## Films with (010) faces: band gap and ionisation energy

I calculated the band gap and ionisation energy of 7 films with (010) faces with HSE06, using Quantum ESPRESSO, and the table lists the results. Before these calculations I relaxed the crystal structures with a different method, PBEsol.

```
crystal        crystal structure                    film  band gap (eV)  ionisation energy (eV)
KClO3(010)                     –  11 Å, O at the surface           6.89                   7.838
ZrO2(010)                   Pnma                   6.0 Å           6.29                   8.488
K2SCl2O5(010)                  –  11 Å, S at the surface           4.71                   7.061
KIO3(010)                 P2_1/m                   9.6 Å           4.58                   7.233
LiC(010)                    Immm                  12.0 Å           4.00                   7.149
TiO2(010)                 P2_1/c                   7.3 Å           3.40                   6.694
CsI3(010)                   Pnma                  10.2 Å           2.64                   6.164
```

The ionisation energy ranges from 6.164 eV for CsI3(010) to 8.488 eV for ZrO2(010). A higher ionisation energy mostly goes with a larger band gap in this table. ZrO2(010) has a higher ionisation energy than KClO3(010) (8.488 eV against 7.838 eV), yet its band gap is smaller: 6.29 eV against 6.89 eV.